# Calculated elastic constant C12 and longitudinal speed of sound of crystals that contain rubidium

Using UPET, PET-OMAD-S calculations were carried out for 7 crystals that contain rubidium. The table holds their calculated elastic constant C12 and longitudinal speed of sound.

| crystal | structure | C12 (GPa) | longitudinal speed of sound (km/s) |
|---|---|---|---|
| Rb2NbVO6 | Fm-3m | 98.7 | 7.68 |
| RbCu4S3 | P4/mmm | 26.5 | 3.75 |
| CsRbH2 | P4/mmm | 10.7 | 2.73 |
| RbBr | CsCl type | 7.2 | 2.70 |
| Rb3As | P6_3/mmc | 10.6 | 2.32 |
| RbInTe2 | I4/mcm | 3.4 | 2.21 |
| RbI | rock salt | 3.6 | 2.20 |

The elastic constant C12 was highest for Rb2NbVO6, with 98.7 GPa, and lowest for RbInTe2, with 3.4 GPa. The elastic constant C12 mostly rose with the longitudinal speed of sound across the table. An exception appeared between RbBr and Rb3As. The longitudinal speed of sound was 2.70 km/s for RbBr and 2.32 km/s for Rb3As, but the elastic constant C12 was 7.2 GPa and 10.6 GPa, so the elastic constant C12 of RbBr was lower.